# Worked example: formation energy, density and volume per atom of crystals of three elements

Let us work through a set of 12 crystals of three elements. Their formation energy, density and volume per atom were calculated with the unnamed code at the PBEsol level and are listed below. The mean atomic mass needs no calculation of the electronic structure. The formula is enough to give it.

```
crystal,structure,mean atomic mass (u),formation energy (eV/atom),density (g/cm³),volume per atom (Å³)
Cs2ZrF6,Fm-3m,52.3,-3.4110,4.01,21.665
TaNbO5,P2_1/m,50.6,-2.7875,6.07,13.827
Sr3MgO4,P4/mmm,43.9,-2.6357,4.75,15.346
Zr3Ta5N8,Amm2,80.7,-1.4647,12.32,10.874
ZnCd3O4,Pmmm,58.3,-1.0967,7.97,12.149
Hf2GaC,P6_3/mmc,109.7,-0.8140,11.44,15.915
Ba3B2P4,P2_12_12_1,61.9,-0.6880,3.64,28.242
ZnHgSe2,Pna2_1,106.0,-0.4266,6.95,25.333
Bi4SeS5,P2_1/m,107.5,-0.4001,7.21,24.759
Nb2Fe3Mo,R-3m,74.9,-0.1068,9.28,13.398
CoPt2Rh,C2/m,138.0,0.0142,16.67,13.743
Si2Ge3Sn5,R3m,86.8,0.1335,5.15,27.992
```

Of all the crystals listed, Si2Ge3Sn5 has the highest formation energy, 0.1335 eV/atom, while Cs2ZrF6 has the lowest, −3.4110 eV/atom. Comparing the columns, crystals with a higher mean atomic mass mostly have a higher formation energy as well. An exception appears with Hf2GaC and Nb2Fe3Mo. Although Hf2GaC has the higher mean atomic mass (109.7 u against 74.9 u), its formation energy of −0.8140 eV/atom is lower than the −0.1068 eV/atom of Nb2Fe3Mo. Cs2ZrF6 and Sr3MgO4 also go against the tendency. The mean atomic mass of Cs2ZrF6 is higher (52.3 u versus 43.9 u), and still the formation energy of Cs2ZrF6, at −3.4110 eV/atom, is lower than that of Sr3MgO4, at −2.6357 eV/atom. Among the crystals, 3 contain oxygen. Their formation energy averages −2.1733 eV/atom, and that of the other crystals averages −0.7959 eV/atom.